I calculated the band gap and lattice parameter c for 12 crystals with the wurtzite structure with AM05, using VASP 6.6.1, and list the results below.

```
crystal,band gap (eV),c (Å)
GeSn,0.000,7.11
PtSi,0.000,6.93
CdO,0.000,5.72
MnN,0.000,5.18
SiGe,0.405,6.44
CdSe,0.612,7.05
InP,0.700,6.82
CdTe,0.721,7.55
ZnO,0.796,5.23
SiC,2.131,5.04
MgTe,2.442,7.44
MgO,3.485,5.05
```

There is no evident tendency linking band gap and lattice parameter c among these entries.